**Table of birefringence, electronic permittivity and mean nearest-neighbour distance for crystals of three elements**

The table lists the birefringence, electronic permittivity and mean nearest-neighbour distance of 7 crystals of three elements, calculated with PBE in Quantum ESPRESSO 7.5. The column with the mean atomic mass follows from the formula alone.

| crystal | structure | birefringence, extraordinary less ordinary index | electronic relative permittivity | mean atomic mass (u) | mean nearest-neighbour distance (Å) |
|---|---|---|---|---|---|
| CaMgF4 | I4_1md | 0.0247 | 2.06 | 23.40 | 2.05 |
| LiTaO3 | R3c | 0.0222 | 5.03 | 47.18 | 1.96 |
| Sc2CdS4 | I-4 | 0.0196 | 5.15 | 47.22 | 2.47 |
| CsMgCl3 | P6_3/mmc | 0.0191 | 2.63 | 52.71 | 2.76 |
| Cs4PbBr6 | R-3c | 0.0133 | 2.98 | 110.75 | 3.31 |
| CsNaS | P4/nmm | -0.0031 | 3.85 | 62.65 | 3.13 |
| CaPbF4 | P4/mmm | -0.0180 | 2.80 | 53.88 | 2.45 |

Cs4PbBr6 shows the largest mean nearest-neighbour distance in the table, 3.31 Å, while LiTaO3 shows the smallest, 1.96 Å. In general, the mean nearest-neighbour distance is larger where the mean atomic mass is higher. LiTaO3 and CaMgF4 run against this tendency. The mean atomic mass is 47.18 u for LiTaO3 and 23.40 u for CaMgF4, but the mean nearest-neighbour distance of LiTaO3, 1.96 Å, is smaller than that of CaMgF4, 2.05 Å.